# Crystals of two elements compared by elastic constant C44 and shear modulus

PET-OMat-S+D3(BJ) calculations in UPET gave the elastic constant C44 and shear modulus listed here for 13 crystals of two elements. The mean atomic mass is not a calculated result but follows from the formula.

```
crystal	C44 (GPa)	shear modulus (GPa)	mean atomic mass (u)
Si3N4 (P6_3/m)	95	117.8	20.0
GaF3 (R-3c)	61	42.8	31.7
MgCl2 (R-3m)	8	15.6	31.7
VCl2 (CdI2 type)	5	13.0	40.6
CdP2 (I4_122)	42	24.5	58.1
Sc2Se3 (R-3m)	15	23.7	65.4
SnBr4 (P-43m)	3	1.3	87.7
La2Se3 (R-3m)	10	13.2	102.9
CdTe (zinc blende)	15	9.6	120.0
InTe (P6_3/mmc)	9	12.7	121.2
SnI4 (P-43m)	5	4.4	125.3
BaTe (rock salt)	10	17.0	132.5
HgTe (wurtzite)	11	13.0	164.1
```

The elastic constant C44 mostly rises with the shear modulus: a higher shear modulus tends to come with a higher elastic constant C44. The trend fails for MgCl2 against CdTe. With the higher shear modulus (15.6 GPa against 9.6 GPa), MgCl2 has the lower elastic constant C44 (8 GPa against 15 GPa). The highest elastic constant C44 belongs to Si3N4 (95 GPa), the lowest to SnBr4 (3 GPa).